**Table of shear modulus, volume per atom and formation energy for crystals that contain ruthenium**

Each of the 10 crystals that contain ruthenium in the table has its shear modulus, volume per atom and formation energy from a calculation with MACE-MPA-0, run in MACE.

| crystal | structure | shear modulus (GPa) | volume per atom (Å³) | formation energy (eV/atom) |
|---|---|---|---|---|
| NbRu3 | Cu3Au type | 98 | 15.069 | −0.11 |
| TaRu3 | Cu3Au type | 118 | 15.039 | −0.19 |
| Al5Ru | Amm2 | 34 | 15.059 | −0.23 |
| Ru2AsP | Pmc2_1 | 56 | 14.701 | −0.40 |
| Co2PtRuSi8 | Pmmm | 33 | 14.248 | −0.43 |
| Al8Cu2PtRu | C222 | 52 | 15.438 | −0.43 |
| CoIr2RuSi8 | Cmmm | 24 | 14.860 | −0.43 |
| Lu2CoRu5B4 | Cmmm | 90 | 12.761 | −0.49 |
| PdRuSi2 | Pmn2_1 | 83 | 14.182 | −0.61 |
| KLaRu2O6 | Amm2 | 62 | 12.661 | −1.80 |

Knowing the formation energy of a crystal here says little about its shear modulus. Not all of these crystals are necessarily accessible. Calculations like these cannot decide that, and some structures exist only on paper.